## Lattice parameter c, birefringence and minimum direct gap for a set of crystals of space group P-62m that contain fluorine

The table lists 7 crystals of space group P-62m that contain fluorine with their lattice parameter c, birefringence and minimum direct gap. All values were calculated with r2SCAN in the unnamed code.

| crystal | c (Å) | birefringence, extraordinary less ordinary index | minimum direct gap (eV) |
|---|---|---|---|
| CaF2 | 3.49 | -0.01 | 7.859 |
| BaF2 | 3.98 | -0.01 | 7.085 |
| SrF2 | 3.71 | -0.01 | 7.699 |
| ThCs2F6 | 3.87 | 0.02 | 7.114 |
| ThRb2F6 | 3.84 | 0.03 | 7.202 |
| ThK2F6 | 3.82 | 0.04 | 7.310 |
| ThNa2F6 | 3.82 | 0.05 | 7.366 |

CaF2 has the largest minimum direct gap in the table, 7.859 eV. BaF2 has the smallest, 7.085 eV. The minimum direct gap and the lattice parameter c tend to move in opposite ways. A larger minimum direct gap usually comes with a smaller lattice parameter c.